For 13 crystals that contain oxygen, the effective hole mass and effective electron mass were calculated at the LDA level in GPAW. The results are tabulated below. The structures were not relaxed in these runs. They had been relaxed earlier with PBEsol.

| crystal | structure | hole mass (mₑ) | electron mass (mₑ) |
|---|---|---|---|
| ZnSnO2 | Cm | 0.35 | 0.21 |
| ZrSnPb2O6 | P4mm | 0.67 | 0.34 |
| PbSb2O6 | P-31m | 0.67 | 0.40 |
| SiO2 | rutile | 1.24 | 0.45 |
| Si3GeO8 | P2/m | 1.25 | 0.48 |
| SiGe2SnO8 | Imm2 | 1.32 | 0.25 |
| BaGeO3 | R-3m | 1.62 | 0.32 |
| Si3GeO8 | P3 | 1.79 | 1.34 |
| CdTeO4 | Pmn2_1 | 2.02 | 0.24 |
| BaGeO3 | P6_3mc | 2.12 | 0.35 |
| BaSrCd2As4O14 | P1 | 2.32 | 0.36 |
| GeO2 | I4_1/amd | 2.42 | 0.26 |
| MgV2O6 | C2/m | 3.32 | 2.60 |

Of all entries, MgV2O6 had the largest effective hole mass (3.32 mₑ) and ZnSnO2 the smallest (0.35 mₑ). The data showed no consistent trend between the effective hole mass and the effective electron mass. The mean effective hole mass was 0.78 mₑ among the 3 crystals that contain tin and 1.88 mₑ among the rest.